### Table of distance to the site's neighbours and change in volume per atom for point defects in crystals that contain oxygen

Ran 10 point defects in crystals that contain oxygen in UPET with PET-OMat-S. The table lists the resulting distance to the site's neighbours and change in volume per atom.

| crystal | crystal structure | defect | mean distance to neighbours (Å) | change in volume (%) |
|---|---|---|---|---|
| GeSnO4 | P-42_1m | Al-doped, cell of 24 atoms | 1.9524 | -3.37 |
| TaAlPb2O6 | P4/mmm | Ru-doped, cell of 40 atoms | 1.9735 | -0.94 |
| ZrO2 | Ccce | 6.25% F, +1.5% biaxial strain in the (110) plane | 2.1652 | 0.36 |
| LiMnCoO4 | Imma | V-doped, cell of 28 atoms | 1.9585 | 0.68 |
| ZrHf3O8 | Pmm2 | N-doped, cell of 24 atoms | 2.0825 | 0.75 |
| GdGa3O6 | Cm | 8.33% N | 1.9483 | 0.98 |
| ZrHfTi2O8 | Pm | Nb-doped, cell of 24 atoms | 1.9769 | 2.18 |
| SrSnO3 | Imma | 4.17% P | 2.3953 | 3.82 |
| Mg2ZnHgO4 | Pmmm | 25% Sb, +1% biaxial strain in the (100) plane | 2.4070 | 6.33 |
| NaLiAg2O2 | C2/c | Pb-doped, cell of 24 atoms | 2.4539 | 6.74 |

Pb-doped NaLiAg2O2 has the largest change in volume per atom in the table, 6.74 %. Al-doped GeSnO4 has the smallest, -3.37 %. Sorting by change in volume per atom roughly sorts by distance to the site's neighbours too. A larger change in volume per atom mostly goes with a larger distance to the site's neighbours. Not all pairs follow. For GdGa3O6 with 8.33% N, change in volume per atom is 0.98 % and distance to the site's neighbours is 1.9483 Å. For Ru-doped TaAlPb2O6, change in volume per atom is -0.94 % and distance to the site's neighbours is 1.9735 Å. So the larger change in volume per atom comes with the smaller distance to the site's neighbours here. Nb-doped ZrHfTi2O8 also goes against the trend when compared with ZrO2 with 6.25% F. Its change in volume per atom is larger (2.18 % vs. 0.36 %). Yet its distance to the site's neighbours is smaller (1.9769 Å vs. 2.1652 Å).